For 14 point defects in crystals that contain oxygen, the maximum shift of a host atom and outward shift of the neighbours were calculated with MACE-MPA-0+D3(BJ) using MACE, and the results are given in the table.

| crystal | crystal structure | defect | max. shift of a host atom (Å) | mean outward shift of neighbours (Å) |
|---|---|---|---|---|
| CdH2O2 | P-3m1 | Cd vacancy, −1.6% biaxial strain in the (0001) plane, cell of 44 atoms | 1.6 | 0.169 |
| BaSrTi2O6 | Pmm2 | O vacancy (site 1 of 4), cell of 29 atoms | 0.2 | 0.147 |
| SiGeO4 | P-42_1m | Si vacancy, cell of 23 atoms | 0.1 | 0.082 |
| Li2NbSbO6 | R3 | Li-on-Nb antisite, cell of 40 atoms | 0.1 | 0.064 |
| Ba2TiSnO6 | Fm-3m | Sn-on-Ti antisite, cell of 40 atoms | 0.1 | 0.055 |
| Ba2Sr2RuMoO8 | Amm2 | Ba-on-Sr antisite (site 2 of 2), cell of 28 atoms | 0.1 | 0.051 |
| Zr3HfO8 | P-42m | O vacancy (next to 1 Hf and 1 Zr), cell of 23 atoms | 0.2 | 0.043 |
| ZrHf3O8 | Pmm2 | Zr-on-Hf antisite (site 1 of 2), cell of 24 atoms | 0.0 | 0.028 |
| MgZnO2 | R-3m | Mg-on-Zn antisite, cell of 32 atoms | 0.0 | -0.026 |
| LiNbZnO4 | P4_122 | Li-on-Nb antisite, cell of 28 atoms | 0.9 | -0.072 |
| Sr2HfSnO6 | I4/m | O vacancy (6-fold site), cell of 29 atoms | 0.3 | -0.106 |
| Al5HO8 | P6_3mc | O vacancy (site 3 of 4), cell of 27 atoms | 0.1 | -0.114 |
| CdSnO3 | R32 | O vacancy (4-fold site), cell of 29 atoms | 0.5 | -0.172 |
| LiBO2 | P2_1/c | O vacancy (3-fold site), cell of 31 atoms | 0.7 | -0.309 |

Within this set, the outward shift of the neighbours cannot be inferred from the maximum shift of a host atom, as no clear trend connects the two. The largest outward shift of the neighbours in the table is found for the Cd vacancy in CdH2O2 (0.169 Å), and the smallest outward shift of the neighbours for the O vacancy in LiBO2 (-0.309 Å). The 3 crystals that contain barium have a mean outward shift of the neighbours of 0.084 Å, compared with -0.038 Å for the remaining crystals.